Calculated bulk modulus, shear modulus, mean nearest-neighbour distance and density for crystals that contain iridium

The values in the following table are the bulk modulus, shear modulus, mean nearest-neighbour distance and density of 7 crystals that contain iridium. I obtained them from rev-vdW-DF2 calculations carried out in CP2K.

| crystal | structure | bulk modulus (GPa) | shear modulus (GPa) | mean nearest-neighbour distance (Å) | density (g/cm³) |
|---|---|---|---|---|---|
| LiIn2Ir | Heusler | 105 | 37 | 2.829 | 10.2 |
| IrPb | NiAs type | 118 | 39 | 2.815 | 14.9 |
| PtIrSi2 | Pmn2_1 | 204 | 99 | 2.414 | 12.4 |
| AlIr | CsCl type | 230 | 92 | 2.606 | 13.4 |
| InIr3 | Cu3Au type | 258 | 89 | 2.810 | 18.3 |
| IrO2 | rutile | 283 | 106 | 1.963 | 11.6 |
| GaIr3 | Cu3Au type | 284 | 87 | 2.733 | 18.6 |

Where one crystal has a higher shear modulus than another, its mean nearest-neighbour distance is usually smaller. The mean nearest-neighbour distance of InIr3 is larger than that of GaIr3 (2.810 Å against 2.733 Å), even though InIr3 has the higher shear modulus (89 GPa against 87 GPa). The mean nearest-neighbour distance ranges from 1.963 Å for IrO2 to 2.829 Å for LiIn2Ir.